Numerical experiment: defect formation energy, outward shift of the neighbours and maximum shift of a host atom of yttrium vacancies

The table lists the defect formation energy, outward shift of the neighbours and maximum shift of a host atom of 18 yttrium vacancies, all calculated with r2SCAN in VASP.

| crystal | crystal structure | defect | defect formation energy (eV) | mean outward shift of neighbours (Å) | max. shift of a host atom (Å) |
|---|---|---|---|---|---|
| YMg | P-6m2 | Y vacancy (next to 3 Mg and 9 Y), cell of 23 atoms | 0.876 | -0.016 | 1.04 |
| YAg | CsCl type | Y vacancy, cell of 31 atoms | 1.461 | 0.147 | 0.17 |
| YAl3 | P6_3/mmc | Y vacancy, cell of 23 atoms | 1.668 | -0.151 | 0.26 |
| YCu5 | P6/mmm | Y vacancy, cell of 35 atoms | 1.995 | -0.036 | 0.22 |
| YC2 | I4/mmm | Y vacancy, cell of 23 atoms | 3.631 | 0.056 | 0.07 |
| YRu3B2 | P6/mmm | Y vacancy, cell of 35 atoms | 4.295 | -0.015 | 0.40 |
| Y3Au3Sb4 | I-43d | Y vacancy, cell of 39 atoms | 4.575 | -0.008 | 0.06 |
| YB4 | P4/mbm | Y vacancy, cell of 39 atoms | 4.673 | 0.001 | 0.08 |
| YBe2BrN2 | P-6m2 | Y vacancy, cell of 23 atoms | 4.691 | 0.055 | 0.32 |
| YScAl2N4 | P2/m | Y vacancy, cell of 31 atoms | 8.190 | 0.035 | 0.15 |
| YScN2 | P4/mmm | Y vacancy, cell of 31 atoms | 9.683 | 0.100 | 0.11 |
| YScO3 | P2_1/m | Y vacancy, cell of 29 atoms | 12.968 | 0.276 | 1.16 |
| LaYAl2O6 | Imm2 | Y vacancy, cell of 39 atoms | 13.152 | 0.199 | 0.25 |
| LaYO3 | P3m1 | Y vacancy, cell of 29 atoms | 13.943 | 0.140 | 0.47 |
| YClO | P4/nmm | Y vacancy, cell of 23 atoms | 14.111 | 0.139 | 0.15 |
| YInO3 | R32 | Y vacancy, cell of 29 atoms | 14.224 | 0.148 | 0.30 |
| YTaO4 | P2/c | Y vacancy, cell of 23 atoms | 15.547 | 0.149 | 0.29 |
| YNbO4 | C2/c | Y vacancy, cell of 23 atoms | 15.935 | 0.160 | 0.32 |

On the whole, the outward shift of the neighbours is larger where the defect formation energy is higher. A departure from this is found for the Y vacancy in YB4 and the Y vacancy in YAg. Although the defect formation energy of the Y vacancy in YB4 is higher (4.673 eV versus 1.461 eV), its outward shift of the neighbours is smaller (0.001 Å versus 0.147 Å). Each defect is neutral, and its energy is referred to the pure elements as the source or sink of atoms.